Calculated work function and density of states near the Fermi level for films that contain germanium

Using SIESTA with optB88-vdW, the work function and density of states near the Fermi level of 9 films that contain germanium were calculated, and they are listed in the following table. The crystal structures had been relaxed with PBE before these calculations.

```
crystal        crystal structure    film  work function (eV)  DOS within 0.2 eV of the Fermi level (states/eV per atom)
NiPdGe2(010)              Pmn2_1  11.2 Å                4.59                                                        0.5
CoNiSiGe(001)             P2_1/m   5.9 Å                4.43                                                        0.7
ZrSiGe(010)                 Fdd2  11.4 Å                3.49                                                        0.5
RbRu2Ge2(010)               Fddd   8.0 Å                3.32                                                        0.7
Ca2GeSn(010)                Amm2   9.4 Å                2.80                                                        0.6
LaRhGe3(100)                I4mm   6.7 Å                3.90                                                        0.4
AlGeAsSe(110)             P4/mmm  10.9 Å                4.35                                                        0.2
Ni2SiGe(100)              Pmn2_1   8.5 Å                4.64                                                        0.5
MoSiGe(001)                 Cmcm   4.6 Å                4.37                                                        0.8
```

No clear connection between the density of states near the Fermi level and the work function can be seen in this table. The density of states near the Fermi level ranges from 0.2 states/eV per atom for AlGeAsSe(110) to 0.8 states/eV per atom for MoSiGe(001).